Crystals of three elements, calculated formation energy and effective hole mass

Quantum ESPRESSO calculations with PBE gave the formation energy and effective hole mass of the 9 crystals of three elements set out in the table. Unlike the other columns, the mean atomic mass is not a computed quantity but follows from the formula.

| crystal | structure | mean atomic mass (u) | formation energy (eV/atom) | hole mass (mₑ) |
|---|---|---|---|---|
| Sc5GaN6 | C2/m | 31.5 | −1.575 | 0.361 |
| Al6P5N | P31m | 27.6 | −0.681 | 0.430 |
| Al8P7N | R3m | 27.9 | −0.597 | 0.434 |
| Y3NbO7 | Cmcm | 42.9 | −3.312 | 2.055 |
| Zn2In2O5 | P6_3/mmc | 48.9 | −1.430 | 2.406 |
| BePdF6 | R-3 | 28.7 | −1.843 | 3.170 |
| TiWO5 | Cc | 44.5 | −2.451 | 3.402 |
| CaPbF4 | R-3m | 53.9 | −3.139 | 4.536 |
| Ba2MgF6 | P-3m1 | 45.9 | −3.648 | 7.055 |

Of the crystals listed, Ba2MgF6 has the largest effective hole mass, at 7.055 mₑ, whilst Sc5GaN6 has the smallest, at 0.361 mₑ. Effective hole mass and formation energy broadly run against each other here: a larger effective hole mass usually comes with a lower formation energy. Compare Al8P7N and Sc5GaN6. Although Al8P7N has the larger effective hole mass (0.434 mₑ, with 0.361 mₑ for Sc5GaN6), its formation energy is higher, at −0.597 eV/atom against −1.575 eV/atom. Likewise for BePdF6 and Y3NbO7, where BePdF6 has the larger effective hole mass of the two at 3.170 mₑ (against 2.055 mₑ for Y3NbO7) but a formation energy of −1.843 eV/atom, which is higher than the −3.312 eV/atom found for Y3NbO7. Mean effective hole mass: 4.920 mₑ for the 3 crystals that contain fluorine, 1.515 mₑ for all the others.